## Basal-plane lattice thermal conductivity at 300 K, elastic constant C11 and mean nearest-neighbour distance in a set of crystals of space group P-4m2

GPAW 26.7.0 was used with PBEsol for all entries. The table holds basal-plane lattice thermal conductivity at 300 K, elastic constant C11 and mean nearest-neighbour distance. It covers 13 crystals of space group P-4m2.

| crystal | basal-plane lattice thermal conductivity at 300 K (W/(m K)) | C11 (GPa) | mean nearest-neighbour distance (Å) |
|---|---|---|---|
| Al2SbP | 36.6 | 124 | 2.472 |
| Si7Ge | 58.4 | 178 | 2.363 |
| CdZnS2 | 15.4 | 109 | 2.380 |
| Zn2TeSe | 13.0 | 100 | 2.503 |
| MgCdTe2 | 5.4 | 61 | 2.789 |
| GePbC2 | 105.3 | 288 | 2.077 |
| ZnBeS2 | 35.3 | 157 | 2.173 |
| B2SbAs | 340.5 | 270 | 2.137 |
| TiSiC2 | 95.5 | 358 | 1.939 |
| MgCdSe2 | 7.0 | 76 | 2.585 |
| Si7Sn | 40.6 | 161 | 2.392 |
| MgCdS2 | 12.0 | 91 | 2.465 |
| AlInP2 | 38.4 | 137 | 2.421 |

The top value of the elastic constant C11 belongs to TiSiC2: 358 GPa. The bottom value belongs to MgCdTe2: 61 GPa. Compare the elastic constant C11 with the basal-plane lattice thermal conductivity at 300 K. Crystals with a higher elastic constant C11 mostly have a higher basal-plane lattice thermal conductivity at 300 K too. This is a tendency, not a rule. An exception is TiSiC2 compared with B2SbAs. Its elastic constant C11 is higher: 358 GPa versus 270 GPa. Its basal-plane lattice thermal conductivity at 300 K is lower: 95.5 W/(m K) versus 340.5 W/(m K). Group the crystals by whether they contain cadmium. The 4 that do average 84 GPa in elastic constant C11. The others average 197 GPa. Here the elastic constant C11 drops steadily: MgCdS2 91 GPa, MgCdSe2 76 GPa, MgCdTe2 61 GPa. The only change is one element, going down its group.